### Crystals of space group Pnnm: calculated band gap, Poisson's ratio, longitudinal speed of sound and Debye temperature

The table lists the band gap, Poisson's ratio, longitudinal speed of sound and Debye temperature of 9 crystals of space group Pnnm, calculated with r2SCAN in the unnamed plane-wave code.

\begin{tabular}{lrrrr}
\hline
crystal & band gap (eV) & Poisson's ratio & longitudinal speed of sound (km/s) & elastic Debye temperature (K) \\
\hline
PtGe2 & 0.0 & 0.30 & 4.4 & 304.1 \\
FeTe2 & 0.4 & 0.18 & 5.0 & 372.1 \\
PtSi2 & 0.0 & 0.29 & 5.5 & 393.4 \\
OsAs2 & 0.8 & 0.20 & 5.7 & 445.1 \\
FeSe2 & 0.8 & 0.18 & 6.0 & 485.5 \\
RuAs2 & 0.6 & 0.21 & 6.3 & 488.7 \\
FeAs2 & 0.5 & 0.17 & 6.5 & 543.4 \\
Co2C & 0.0 & 0.31 & 7.3 & 613.8 \\
FeS2 & 1.3 & 0.16 & 8.3 & 723.4 \\
\hline
\end{tabular}

The Poisson's ratio and the band gap tend to move in opposite directions across the table. Compare OsAs2 and FeAs2: the band gap is larger for OsAs2 (0.8 eV as opposed to 0.5 eV), yet the Poisson's ratio of OsAs2 is higher, at 0.20 against 0.17.